For 16 single layers, the electron affinity, ionisation energy and minimum direct gap were calculated with HSE06@PBE using GPAW, and the results are given below. These calculations were performed on structures that had already been relaxed at the PBE+D3(BJ) level.

| crystal | electron affinity (eV) | ionisation energy (eV) | minimum direct gap (eV) |
|---|---|---|---|
| LiIO4 | 5.1 | 9.82 | 5.0 |
| SnSe2 | 5.0 | 6.40 | 1.8 |
| ZrMo2O8 | 4.9 | 9.99 | 5.2 |
| AgNO2 | 4.6 | 7.43 | 3.5 |
| InBrO | 4.5 | 7.98 | 3.5 |
| BiBr3 | 4.0 | 7.71 | 3.9 |
| ZrBrN | 3.9 | 7.05 | 3.1 |
| AsPO4 | 3.9 | 10.03 | 6.2 |
| ReSeS | 3.7 | 5.61 | 1.9 |
| SiGe5P6 | 3.6 | 6.00 | 2.5 |
| CdGeI4 | 3.6 | 6.30 | 3.2 |
| SrPbI2Br2 | 3.6 | 7.14 | 4.0 |
| ZnCdBr4 | 3.4 | 7.85 | 4.5 |
| ZnSe | 3.2 | 6.56 | 3.4 |
| YIO | 2.2 | 6.85 | 5.1 |
| CaCdH4O4 | 1.5 | 5.90 | 4.5 |

- The highest ionisation energy in the table is found for AsPO4 (10.03 eV), the lowest for ReSeS (5.61 eV).
- A tendency is seen for the ionisation energy to be higher where the minimum direct gap is larger.
- Against this tendency, the ionisation energy of YIO (6.85 eV) is lower than that of InBrO (7.98 eV), even though the minimum direct gap of YIO (5.1 eV) is larger than that of InBrO (3.5 eV).
- Likewise, a larger minimum direct gap is obtained for CaCdH4O4 than for ZrBrN (4.5 eV against 3.1 eV), while the ionisation energy of CaCdH4O4, at 5.90 eV, is lower than the 7.05 eV computed for ZrBrN.
- Of the crystals listed, 7 contain oxygen. Their mean ionisation energy is 8.29 eV, against 6.74 eV for the remaining entries.
- Although the minimum direct gap is almost equal for LiIO4 and YIO, at 5.0 eV and 5.1 eV, the ionisation energy differs markedly: 9.82 eV for LiIO4 against 6.85 eV for YIO.